Computed mean nearest-neighbour distance and density for crystals that contain tellurium

Using PET-OMAD-S in UPET, we computed the mean nearest-neighbour distance and density of 14 crystals that contain tellurium. The table summarizes what came out.

```
crystal         structure  mean nearest-neighbour distance (Å)  density (g/cm³)
CoTe2                Pa-3                               2.5636              8.6
PbTe                 Cmcm                               3.2416              8.2
ZrGeTe             P4/nmm                               2.8409              7.7
Te3Se               Im-3m                               3.0609              6.7
AlInHgTe4             I-4                               2.6896              6.2
MgZn3Ge4Te12           Pm                               2.7392              6.1
TeO2               rutile                               2.1799              6.0
ZnTe          zinc blende                               2.6301              5.7
LiAl3Ag2Te6          P31m                               2.7349              5.7
AlCuTe2              P3m1                               2.5547              5.3
NaNbAg2Te4          I-42m                               2.7122              5.2
MgTe2                R-3m                               2.8258              4.8
CaMg2Te3            P-3m1                               2.9832              4.8
K4Li4Te3S            I4mm                               2.8817              3.0
```

Knowing the density of a crystal in this set does not tell you much about its mean nearest-neighbour distance. Although the density of MgZn3Ge4Te12 (6.1 g/cm³) almost matches that of TeO2 (6.0 g/cm³), the mean nearest-neighbour distance does not: 2.7392 Å against 2.1799 Å.